# Calculated substitution energy, distance to the site's neighbours, maximum gap near the Fermi level and change in volume per atom of titanium-doped crystals

In the table, calculated values of the substitution energy, distance to the site's neighbours, maximum gap near the Fermi level and change in volume per atom are given for 17 titanium-doped crystals. The calculations were performed with VASP at the r2SCAN level.

| crystal | crystal structure | defect | substitution energy (eV) | mean distance to neighbours (Å) | max. gap near the Fermi level (eV) | change in volume (%) |
|---|---|---|---|---|---|---|
| Al2GaInN4 | P-42m | Ti-doped, cell of 32 atoms | -0.911 | 2.0319 | 2.55 | 0.85 |
| Y2ScInN4 | R3m | Ti-doped, cell of 32 atoms | -2.970 | 2.2149 | 0.97 | -1.65 |
| ScIn3O6 | R3 | Ti-doped, cell of 40 atoms | 1.977 | 2.0277 | 2.65 | -0.11 |
| Zr3HfO8 | Pmm2 | Ti-doped, cell of 24 atoms | 1.484 | 1.8847 | 3.84 | -0.70 |
| AgGaS2 | I-42d | Ti-doped, cell of 32 atoms | -1.098 | 2.3487 | 1.02 | 0.62 |
| KLiNb2O6 | C2 | Ti-doped, cell of 30 atoms | 1.246 | 1.9513 | 2.27 | -1.50 |
| Al2O3 | R-3c | Ti-doped, cell of 40 atoms | 1.640 | 2.0208 | 4.37 | 1.80 |
| ScAlN2 | Cm | Ti-doped, cell of 24 atoms | 1.221 | 2.0177 | 2.80 | -1.52 |
| VCu3S4 | I-42m | Ti-doped, cell of 32 atoms | -0.952 | 2.2829 | 0.21 | 0.83 |
| BiVO4 | I4_1/amd | Ti-doped, cell of 36 atoms | 0.841 | 1.8200 | 2.49 | -0.45 |
| YScAlN3 | Cm | Ti-doped, cell of 24 atoms | 0.806 | 2.1946 | 0.68 | -1.61 |
| MgSc2S4 | spinel | Ti-doped, cell of 28 atoms | 1.762 | 2.5191 | 1.18 | -1.02 |
| Sc4AlN5 | I4/m | Ti-doped, cell of 30 atoms | 0.427 | 2.1463 | 0.57 | -1.53 |
| YScF6 | Fm-3m | Ti-doped, cell of 32 atoms | 3.410 | 1.9963 | 5.14 | -9.76 |
| Sc5InN6 | Cmmm | Ti-doped, cell of 24 atoms | 0.780 | 2.1776 | 0.46 | -1.71 |
| YSc4InN6 | Cm | Ti-doped, cell of 24 atoms | 0.983 | 2.2000 | 0.90 | -1.58 |
| YNbO4 | C2/c | Ti-doped, cell of 24 atoms | 2.045 | 1.8669 | 3.85 | -0.77 |

Crystals with a larger maximum gap near the Fermi level tend to have a higher substitution energy as well. Not every pair fits. For Ti-doped Al2GaInN4 the maximum gap near the Fermi level is 2.55 eV and the substitution energy is -0.911 eV. For Ti-doped YSc4InN6 they are 0.90 eV and 0.983 eV. The substitution energy of Ti-doped Al2GaInN4 is lower, although its maximum gap near the Fermi level is larger. The substitution energy ranges from -2.970 eV for Ti-doped Y2ScInN4 to 3.410 eV for Ti-doped YScF6.